Let's start with the table. It has 9 crystals that contain lutetium, and the net spin moment per atom, density of states near the Fermi level and degree of spin polarisation near the Fermi level for each come from calculations with PBEsol in VASP.

| crystal | structure | net moment per atom (μB) | DOS within 0.2 eV of the Fermi level (states/eV per atom) | degree of spin polarisation (%) |
|---|---|---|---|---|
| LuVO3 | Imma | 0.40 | 0.5 | 99.31 |
| LuMnCo | Imma | 0.44 | 1.0 | 4.90 |
| Lu2TiCoO6 | Fm-3m | 0.09 | 0.2 | 81.58 |
| LuMn2AlAs | I4mm | 0.76 | 0.6 | 14.85 |
| LuFeBC | P4mm | 0.36 | 0.6 | 52.54 |
| LuZnFeO4 | R3m | 0.40 | 0.5 | 83.14 |
| LuYFe4 | F-43m | 0.95 | 0.9 | 10.41 |
| LuScNiO4 | I4mm | 0.08 | 0.2 | 52.25 |
| LuFe2Pb2 | I4/mmm | 0.97 | 0.7 | 10.05 |

Among these crystals, LuFe2Pb2 has the largest net spin moment per atom, 0.97 μB, while LuScNiO4 has the smallest, 0.08 μB. If you sort by net spin moment per atom, you'll see that the density of states near the Fermi level mostly goes up along with it, so a larger net spin moment per atom tends to come with a higher density of states near the Fermi level. If you compare LuFe2Pb2 with LuMnCo, it goes against the trend. LuFe2Pb2 has the larger net spin moment per atom (0.97 μB against 0.44 μB), and still its density of states near the Fermi level (0.7 states/eV per atom) is lower than that of LuMnCo (1.0 states/eV per atom). The 4 crystals that contain oxygen have a mean net spin moment per atom of 0.24 μB, and the rest have one of 0.70 μB.